Calculations with PBEsol in CP2K 2026.2 gave the density and volume per atom of 11 crystals of three elements. These values are collected in the table. Mean atomic mass depends only on the formula. It is not a result of the calculations.

```
crystal,structure,density (g/cm³),volume per atom (Å³),mean atomic mass (u)
La2BiSb,P4/mmm,7.2,35.091,152.14
Rb4Au7Sn2,R-3m,8.2,30.492,150.62
CoCuW2,P4/mmm,15.4,13.172,122.54
TaNbAs2,Imm2,10.1,17.398,105.92
Sb4SeS,Pc,6.2,26.767,99.68
HfMoSe4,Cmmm,7.0,23.256,98.39
ScAlRh2,P4/mmm,7.9,14.657,69.44
Zn2HgO3,Cm,7.8,13.537,63.22
WSnO5,I4mm,4.8,18.861,54.65
GaBO3,R-3c,4.9,8.753,25.71
SiCO4,F222,2.7,10.574,17.35
```

Crystals with a larger volume per atom mostly have a higher mean atomic mass as well. WSnO5 and CoCuW2 break the tendency. With 18.861 Å³, the volume per atom of WSnO5 is larger than the 13.172 Å³ of CoCuW2. Its mean atomic mass, 54.65 u, is lower than the 122.54 u of CoCuW2. HfMoSe4 and TaNbAs2 form another exception. HfMoSe4 has the larger volume per atom, 23.256 Å³ against 17.398 Å³. Its mean atomic mass is nonetheless lower, 98.39 u against 105.92 u. For La2BiSb, the volume per atom is 35.091 Å³. No other crystal here reaches that. At the other end stands GaBO3, with 8.753 Å³.